### Crystals that contain aluminium: volume per atom, density and formation energy

For 16 crystals that contain aluminium, the following table gives the volume per atom, density and formation energy as calculated with PBE in VASP.

```
crystal                volume per atom (Å³)  density (g/cm³)  formation energy (eV/atom)
YSc6AlN8 (Pmm2)                       11.61            4.447                      −1.723
Ti5Al (P-62m)                         16.94            4.350                      −0.157
AlGa4In3Sb8 (P3m1)                    32.45            5.196                      −0.115
Al4Rh (R-3m)                          15.73            4.452                      −0.322
BaLaAl8 (Cmmm)                        22.52            3.629                      −0.291
YAl2Ga4InN8 (Cm)                      12.68            5.310                      −0.673
AlInBAs3 (P3m1)                       22.21            4.703                       0.025
Al5As2P3 (R3m)                        21.90            2.864                      −0.565
ScAl2Ru3 (P-3m1)                      14.56            7.643                      −0.590
Al4Ni2RhRu (R-3m)                     12.89            6.913                      −0.749
ZnAlAu (half-Heusler)                 18.71            8.559                      −0.286
Al2BiSb (I-42d)                       31.69            5.040                      −0.051
Al2SbP (Ima2)                         25.23            3.400                      −0.315
Ti6AlInC2 (P4/mmm)                    14.95            5.032                      −0.605
Al3GaIn2Sb6 (C2)                      32.11            4.788                      −0.141
Al5Ir (C2/m)                          15.29            5.923                      −0.314
```

The table shows a general tendency for the volume per atom to increase along with the formation energy, although not in every case. Ti5Al and Al2SbP go against this tendency: Ti5Al has the higher formation energy (−0.157 eV/atom against −0.315 eV/atom), yet its volume per atom is smaller (16.94 Å³ against 25.23 Å³). AlInBAs3 and Al3GaIn2Sb6 form a further exception: AlInBAs3 has the higher formation energy (0.025 eV/atom against −0.141 eV/atom), yet its volume per atom of 22.21 Å³ is smaller than the 32.11 Å³ of Al3GaIn2Sb6. Al2SbP and Al5Ir have nearly the same formation energy, −0.315 eV/atom and −0.314 eV/atom, but their volume per atom differs clearly: 25.23 Å³ against 15.29 Å³. Averaged over the 4 crystals that contain antimony, the volume per atom is 30.37 Å³, compared with 16.67 Å³ for the rest. The volume per atom ranges from 11.61 Å³ for YSc6AlN8 to 32.45 Å³ for AlGa4In3Sb8. The calculations do not establish that all of these crystals can be made. Several of them exist only in theory.